Calculated band gap and mean nearest-neighbour distance: films with (111) faces

The table below collects the band gap and mean nearest-neighbour distance for 8 films with (111) faces, computed with PBEsol in CP2K.

```
crystal        crystal structure                     film  band gap (eV)  mean nearest-neighbour distance (Å)
CaCl2(111)              fluorite                   15.3 Å           5.05                               2.8844
Ru(111)                        –  11 Å, Ru at the surface           0.00                               2.6100
Rb2PdCl6(111)              Fm-3m                   17.1 Å           1.17                               2.5762
Rh2Ru3(111)                    –  11 Å, Rh at the surface           0.00                               2.6451
SrF2(111)               fluorite                   13.3 Å           6.52                               2.4872
BaCl2(111)              fluorite                   16.7 Å           5.24                               3.1564
Ca2Si(111)          antifluorite                    8.3 Å           0.84                               3.0748
Cu2Ru3(111)                    –  11 Å, Cu at the surface           0.00                               2.6299
```

Split the table into the 3 crystals that contain ruthenium and the others, and the mean band gap is 0.00 eV for the first group and 3.76 eV for the second. As for band gap and mean nearest-neighbour distance, I can't see a clear link between them in these numbers.